For this exercise, the Poisson's ratio and lattice parameter a of 6 crystals of the Cu3Au type were calculated with PET-OMAD-S, using UPET, and collected in the table below.

<table>
<tr><th>crystal</th><th>Poisson's ratio</th><th>a (Å)</th></tr>
<tr><td>ZrIr3</td><td>0.260</td><td>3.9319</td></tr>
<tr><td>AgPb3</td><td>0.421</td><td>4.7480</td></tr>
<tr><td>AlAg3</td><td>0.376</td><td>4.0176</td></tr>
<tr><td>AlAu3</td><td>0.467</td><td>4.0361</td></tr>
<tr><td>AlCu3</td><td>0.333</td><td>3.6298</td></tr>
<tr><td>Mn3Fe</td><td>0.306</td><td>3.4451</td></tr>
</table>

The table showed a tendency for the Poisson's ratio to be higher in crystals whose lattice parameter a was larger. For ZrIr3 compared with AlCu3, the tendency was reversed. The lattice parameter a was 3.9319 Å against 3.6298 Å, while the Poisson's ratio was 0.260 against 0.333, so ZrIr3 had the larger lattice parameter a and still the lower Poisson's ratio. The Poisson's ratio was highest for AlAu3 and lowest for ZrIr3, with values of 0.467 and 0.260.